# How point defects in crystals that contain titanium compare in defect formation energy and maximum shift of a host atom

The table below lists the defect formation energy and maximum shift of a host atom of 19 point defects in crystals that contain titanium, all calculated with PET-OMAD-S in UPET.

| crystal | crystal structure | defect | defect formation energy (eV) | max. shift of a host atom (Å) |
|---|---|---|---|---|
| TiZn3 | Cu3Au type | Ti vacancy, cell of 31 atoms | 2.0 | 0.057 |
| ZrTiN2 | P4/mmm | H interstitial, cell of 33 atoms | 1.5 | 0.180 |
| TiB2 | P6/mmm | N interstitial, cell of 25 atoms | 3.8 | 0.120 |
| Zr2HfTiSi8 | Cm | Ti-on-Si antisite (site 3 of 6), cell of 24 atoms | 1.1 | 0.169 |
| Ti2Al12WMo | I4/mmm | Mo-on-Ti antisite, cell of 32 atoms | 0.4 | 0.104 |
| HfTiSi4 | Amm2 | Hf-on-Ti antisite, cell of 30 atoms | 0.2 | 0.065 |
| Ti2AlGa | Cmmm | Al vacancy, cell of 31 atoms | 2.5 | 0.043 |
| Ti2Ta2NbC5 | C2/m | Ti vacancy, cell of 29 atoms | 6.2 | 0.072 |
| Ti3CN2 | P-3m1 | C vacancy, cell of 23 atoms | 1.2 | 0.075 |
| ZrTi2Pb3O9 | Cm | Pb-on-Ti antisite (5-fold site), cell of 30 atoms | 7.8 | 0.429 |
| TiVC2 | R-3m | C interstitial, cell of 29 atoms | 2.9 | 0.468 |
| Ti2CO | R-3m | N interstitial, cell of 29 atoms | 2.0 | 1.845 |
| TiTa2NbC4 | P2/m | Nb vacancy, cell of 31 atoms | 5.3 | 0.090 |
| Ti4Nb3Al9 | P4/mmm | Nb-on-Al antisite (next to 8 Al and 4 Ti), cell of 32 atoms | -0.5 | 0.108 |
| TiPd2WSi4 | P4/mmm | W vacancy, cell of 31 atoms | 1.1 | 0.102 |
| TiSi | Cmmm | Si-on-Ti antisite, cell of 32 atoms | 2.1 | 0.238 |
| TiNiSi4 | R-3m | Si-on-Ti antisite, cell of 24 atoms | 3.2 | 0.083 |
| HfTi3Si4 | Pm | Si vacancy (site 1 of 4), cell of 31 atoms | 2.5 | 0.117 |
| TiWO4 | P-42_1m | Ti-on-W antisite, cell of 24 atoms | -3.6 | 0.162 |

This set of crystals reveals no clear connection between the defect formation energy and the maximum shift of a host atom. The Pb-on-Ti antisite in ZrTi2Pb3O9 has the highest defect formation energy in the table, 7.8 eV, while the Ti-on-W antisite in TiWO4 has the lowest, -3.6 eV. The 3 crystals that contain tungsten have a mean defect formation energy of -0.7 eV, while the others average 2.7 eV.

These are neutral defects, with energies given for atoms exchanged with the pure elements.